Calculations with PBEsol in Quantum ESPRESSO give the Poisson's ratio and effective hole mass of 10 crystals of space group P4mm. The table collects the results.

| crystal | Poisson's ratio | hole mass (mₑ) |
|---|---|---|
| ScAl2GaN4 | 0.20 | 0.304 |
| BaTaNO2 | 0.23 | 0.498 |
| YSc2InN4 | 0.23 | 0.385 |
| SrTaNO2 | 0.26 | 0.482 |
| Sr2H2BrCl | 0.26 | 0.789 |
| PbTiO3 | 0.26 | 0.479 |
| Na2Mg2CS | 0.27 | 0.937 |
| CsKHCl | 0.30 | 1.068 |
| CaNbNO2 | 0.30 | 0.615 |
| Cs2LiAgCl4 | 0.35 | 1.610 |

On the whole, the Poisson's ratio is higher where the effective hole mass is larger. This is a tendency, not a law. Not every pair follows this. BaTaNO2 has an effective hole mass of 0.498 mₑ, and PbTiO3 one of 0.479 mₑ. The Poisson's ratio of BaTaNO2 is lower, however, at 0.23 compared with 0.26. The 3 crystals that contain chlorine have a mean Poisson's ratio of 0.30. For the others, the mean is 0.25.